**Table of densities of states near the Fermi level for crystals of two elements**

The densities of states near the Fermi level in the following table are calculated values. They were obtained with PBEsol+D3(BJ) in GPAW for 8 crystals of two elements. The crystal structures were relaxed beforehand with r2SCAN, a different method from the one used for these calculations. The mean atomic mass in the table is not a result of the calculations. It follows directly from the chemical formula.

| crystal | mean atomic mass (u) | DOS within 0.2 eV of the Fermi level (states/eV per atom) |
|---|---|---|
| Au5Sn (R32) | 183.93 | 0.28 |
| LaBi (rock salt) | 173.94 | 0.15 |
| AuSn4 (Ccce) | 134.36 | 0.45 |
| Cu7Au (P-6m2) | 80.22 | 0.34 |
| Cd3P2 (P-3m1) | 79.84 | 0.20 |
| InS (Pnma) | 73.44 | 0.22 |
| Si5C (I-4m2) | 25.41 | 0.06 |
| LiO (P6_3/mmc) | 11.47 | 1.16 |

With 1.16 states/eV per atom, the density of states near the Fermi level of LiO is the highest in this table. The density of states near the Fermi level of Si5C, 0.06 states/eV per atom, is the lowest. If you sort the crystals by mean atomic mass, the density of states near the Fermi level column shows no clear pattern.